Films with (010) faces: band gap, ionisation energy and electron affinity

This exercise uses 14 films with (010) faces. Their band gap, ionisation energy and electron affinity come from calculations with PBE0@PBE in GPAW. All structures were first relaxed. This was done with PBEsol.

```
crystal          crystal structure              film  band gap (eV)  ionisation energy (eV)  electron affinity (eV)
HfSnS4(010)                     Pc             6.3 Å          2.299                     7.1                    4.83
ZrHfO4(010)                   Pmmn             3.6 Å          6.234                     7.6                    1.41
GaAlAs2(010)                Pmc2_1            13.8 Å          2.545                     5.8                    3.28
HfSnO4(010)                 P2_1/m             6.9 Å          5.273                     8.6                    3.29
ZnCdF4(010)                   Cmmm            14.0 Å          5.979                    10.6                    4.58
Nb2O5(010)                    Pmmn            12.9 Å          3.814                     7.4                    3.55
Ga3AsP2(010)                    Cm            17.5 Å          2.285                     5.9                    3.59
AlGa2N3(010)                  Immm             4.2 Å          3.162                     5.7                    2.50
SiGeO4(010)                     Pc            14.1 Å          5.661                     9.8                    4.13
SiGe(010)                     Ama2  22.2 Å, H-capped          1.894                     5.2                    3.29
Rb2S(010)                     Pnma            10.1 Å          3.137                     4.0                    0.85
GaAlN2(010)                 Pmc2_1            16.3 Å          4.393                     7.1                    2.72
BaCl2(010)                    Pnma             9.3 Å          7.063                     8.1                    0.99
Al2In2As3P(010)                 Cm             6.2 Å          1.616                     5.9                    4.31
```

Of all the crystals, BaCl2(010) has the largest band gap. It is 7.063 eV. At the other end stands Al2In2As3P(010), with 1.616 eV. Crystals with a higher ionisation energy mostly have a larger band gap as well. Al2In2As3P(010) has a higher ionisation energy than Rb2S(010) (5.9 eV against 4.0 eV). Yet its band gap is smaller: 1.616 eV against 3.137 eV. Compare HfSnS4(010) and AlGa2N3(010) as well. The ionisation energy is 7.1 eV for HfSnS4(010) and 5.7 eV for AlGa2N3(010). The higher ionisation energy thus belongs to HfSnS4(010). Even so, the band gap of HfSnS4(010) (2.299 eV) is smaller than that of AlGa2N3(010) (3.162 eV). 3 crystals in the table contain arsenic. Their mean band gap is 2.149 eV. The other crystals have a mean band gap of 4.446 eV.